## Films that contain indium: work function, band gap and surface energy

The values of work function, band gap and surface energy in this table are calculated, not measured. They come from r2SCAN runs in VASP 6.6.1 for 14 films that contain indium.

| crystal | crystal structure | film | work function (eV) | band gap (eV) | surface energy (J/m²) |
|---|---|---|---|---|---|
| ScIn3C3(11-20) | P-6m2 | 7.6 Å | 3.7 | 0.00 | −0.187 |
| In3SbTe2(100) | Immm | 8.6 Å | 4.5 | 0.00 | 0.357 |
| In3As2N(100) | I-4m2 | 6.1 Å | 4.7 | 0.00 | 0.684 |
| InAg3(111) | Cu3Au type | 9.6 Å | 4.4 | 0.00 | 0.711 |
| LaInO(100) | P4/nmm | 6.1 Å | 2.8 | 0.00 | 0.754 |
| InMoO4(010) | Cmmm | 13.6 Å | 4.9 | 0.00 | 0.772 |
| YIn3(111) | Cu3Au type | 7.9 Å | 3.9 | 0.00 | 0.781 |
| CaIn2(11-20) | P6_3/mmc | 4.9 Å | 3.6 | 0.00 | 0.838 |
| InNi3Bi(11-20) | P-6m2 | 8.5 Å | 4.4 | 0.00 | 0.862 |
| InN(001) | rock salt | 11.6 Å | 4.3 | 0.00 | 0.992 |
| GaInN2(11-20) | R-3m | 6.3 Å | 4.8 | 0.00 | 1.520 |
| V2In(110) | I4/mmm | 6.7 Å | 4.5 | 0.00 | 1.980 |
| Nb8In(110) | I4/mmm | 6.9 Å | 4.5 | 0.00 | 2.608 |
| Sc5InN6(100) | C2/m | 4.8 Å | 3.4 | 0.00 | 3.297 |

Sc5InN6(100) has the highest surface energy in the table, at 3.297 J/m². ScIn3C3(11-20) has the lowest, at −0.187 J/m². No clear link between work function and surface energy appears here.